In this example, 11 crystals with the rock-salt structure are compared. Their density and lattice parameter a were calculated with revPBE+D4, using GPAW 26.7.0. The column of mean atomic mass was not produced by the calculations. It is simply worked out from the formula.

| crystal | mean atomic mass (u) | density (g/cm³) | a (Å) |
|---|---|---|---|
| TaN | 97.48 | 15.33 | 4.39 |
| NbC | 52.46 | 7.95 | 4.44 |
| ZrN | 52.62 | 7.44 | 4.55 |
| ZrC | 51.62 | 6.71 | 4.67 |
| YSb | 105.33 | 6.07 | 6.13 |
| ZrS | 61.64 | 5.93 | 5.17 |
| ScAs | 59.94 | 5.02 | 5.41 |
| TiC | 29.94 | 5.00 | 4.30 |
| SrO | 51.81 | 4.92 | 5.19 |
| AlN | 20.49 | 4.19 | 4.02 |
| MgO | 20.15 | 3.54 | 4.23 |

The highest density in the table is found for TaN (15.33 g/cm³), and the lowest density for MgO (3.54 g/cm³). A higher density mostly goes with a higher mean atomic mass in this table, but not in every case. An exception to this tendency is formed by NbC and YSb. The density of NbC is higher (7.95 g/cm³ against 6.07 g/cm³), yet its mean atomic mass (52.46 u) is lower than that of YSb (105.33 u). Although the atoms of YSb are heavier, it is the less dense of the two. This is explained by the room they take up: the volume per atom is 28.80 Å³ for YSb, compared with 10.96 Å³ for NbC. A mean density of 8.99 g/cm³ is found for the 3 crystals that contain nitrogen, and one of 5.64 g/cm³ for all the others.